Here we turn to 10 crystals of space group R3, whose elastic constant C13 and minimum optical phonon frequency were calculated with SevenNet-l3i5. All calculations were made in SevenNet, and the table below sets out the results.

| crystal | C13 (GPa) | min. optical phonon at Γ (cm⁻¹) |
|---|---|---|
| FeNi3Si4 | 191.4 | 124.33 |
| Co3IrSi4 | 171.0 | 104.24 |
| Zn2GeSnO6 | 110.7 | 107.95 |
| ScGa3O6 | 110.3 | 145.35 |
| Ti3InO6 | 78.7 | 79.43 |
| Mg2SiGeO6 | 75.3 | 235.89 |
| Fe2BiSbO6 | 61.5 | 90.96 |
| Mg2GeSnSe6 | 35.9 | 55.28 |
| LiTi2SbS6 | 32.1 | 59.21 |
| KLiTa2O6 | 14.1 | 71.16 |

The elastic constant C13 spans a range from 14.1 GPa for KLiTa2O6 up to 191.4 GPa for FeNi3Si4. Crystals with a higher elastic constant C13 tend to have a higher minimum optical phonon frequency as well, though the rule is not without exceptions. One departure from the rule is found in Co3IrSi4, whose elastic constant C13 of 171.0 GPa is higher than the 75.3 GPa of Mg2SiGeO6, while its minimum optical phonon frequency of 104.24 cm⁻¹ is lower than the 235.89 cm⁻¹ of Mg2SiGeO6. The comparison of Mg2GeSnSe6 with KLiTa2O6 likewise runs against the trend. The elastic constant C13 of Mg2GeSnSe6 is higher (35.9 GPa versus 14.1 GPa), but its minimum optical phonon frequency of 55.28 cm⁻¹ is lower than the 71.16 cm⁻¹ of KLiTa2O6.